The following table holds results for 18 crystals of two elements, namely their volume per atom and formation energy. These were computed with PBEsol in GPAW.

| crystal | structure | volume per atom (Å³) | formation energy (eV/atom) |
|---|---|---|---|
| Co2Os | C2/c | 11.301 | 0.05 |
| Ni5Ir3 | Cmm2 | 11.907 | 0.02 |
| Zr6C5 | C2/m | 13.894 | -0.93 |
| SnO2 | I4/m | 15.110 | -1.68 |
| Zn5Ga3 | R-3m | 15.480 | 0.03 |
| NbGe2 | P6_222 | 15.842 | -0.46 |
| Zn4Ni | Im-3m | 16.073 | -0.02 |
| TaW3 | R-3m | 16.530 | 0.45 |
| Pb6C5 | C2/m | 17.587 | 1.56 |
| HfS2 | fluorite | 19.464 | -1.30 |
| SnP3 | R-3m | 20.193 | -0.06 |
| Sc3Sn | Cu3Au type | 21.900 | -0.47 |
| CdHg3 | I4/mmm | 22.283 | 0.00 |
| Si2Sn | P3m1 | 24.472 | 0.13 |
| Ge13Sn3 | Cm | 24.942 | 0.05 |
| Ge3Pb | C2/m | 26.976 | 0.18 |
| KIn3 | Fm-3m | 27.235 | -0.03 |
| NbTe4 | P4/mcc | 28.399 | -0.35 |

The values in the table do not show any clear tendency linking the volume per atom with the formation energy. Looking at the volume per atom column, NbTe4 comes out on top with 28.399 Å³ and Co2Os at the bottom with 11.301 Å³.